## Calculated band gaps of crystals that contain scandium

Below are 14 crystals that contain scandium with their band gaps. The values come from calculations with HSEsol, run in VASP 6.6.1. Before these calculations, all crystal structures had been relaxed with r2SCAN. The mean atomic mass comes from the chemical formula, not from the calculations.

\begin{tabular}{lrrr}
\hline
crystal & structure & mean atomic mass (u) & band gap (eV) \\
\hline
ScIr & CsCl type & 118.59 & 0.0 \\
Sc2AlGaSe6 & Cm & 66.04 & 0.9 \\
Sc4As3P & Pm-3m & 54.45 & 0.0 \\
ScIn2N3 & Cmc2\_1 & 52.77 & 2.5 \\
ScInN2 & P3m1 & 46.95 & 2.2 \\
YSc2InN4 & I4/mmm & 43.71 & 1.6 \\
LaSc3O6 & Imm2 & 36.98 & 5.2 \\
Sc5InN6 & P4/mmm & 35.30 & 1.1 \\
ScNbO4 & I-4m2 & 33.64 & 3.3 \\
ScGaO3 & Pnma & 32.54 & 6.1 \\
ScAsO4 & Cmmm & 30.65 & 2.5 \\
YSc2Al2N5 & R3m & 30.28 & 1.3 \\
YScAl2O6 & P-3m1 & 28.38 & 5.6 \\
Na3ScF6 & Fm-3m & 22.79 & 7.8 \\
\hline
\end{tabular}

Crystals that contain oxygen, 5 of them, have a mean band gap of 4.5 eV. The remaining ones have a mean of 1.9 eV. In general, the higher the mean atomic mass, the smaller the band gap.

Compare LaSc3O6 and YSc2Al2N5. The mean atomic mass is higher for LaSc3O6 (36.98 u) than for YSc2Al2N5 (30.28 u). The band gap is larger for LaSc3O6 (5.2 eV) than for YSc2Al2N5 (1.3 eV). ScIn2N3 and Sc5InN6 likewise do not follow the tendency. With 52.77 u, the mean atomic mass of ScIn2N3 is higher than the 35.30 u of Sc5InN6. Its band gap of 2.5 eV is nonetheless larger than 1.1 eV.